Below you'll find the minimum direct gaps of 10 crystals of space group P2_1/c. Everything was calculated in VASP at the LDA level. Before any of this, the crystal structures were relaxed using r2SCAN+D3(BJ). The mean atomic mass follows directly from the chemical formula, so no calculation was needed for it.

```
crystal        minimum direct gap (eV)  mean atomic mass (u)
H4C5                               3.1                  7.12
C5F4                               3.0                 15.12
GeBr4                              2.8                 78.45
ZnH10C10N2F4                       2.7                 11.10
C5Cl4                              2.1                 22.43
ZnH10C10N2Cl4                      2.1                 13.53
As2S3                              2.0                 49.20
C5Br4                              1.8                 42.19
ZnH10C10Br4N2                      1.7                 20.12
H11C19                             1.4                  7.98
```

If you try to line up minimum direct gap against mean atomic mass here, no pattern really shows up. Of all the crystals listed, H4C5 comes out with the largest minimum direct gap, 3.1 eV, while H11C19 has the smallest, 1.4 eV. Minimum direct gap decreases step by step as one element moves down its group: C5F4 3.0 eV, C5Cl4 2.1 eV, C5Br4 1.8 eV.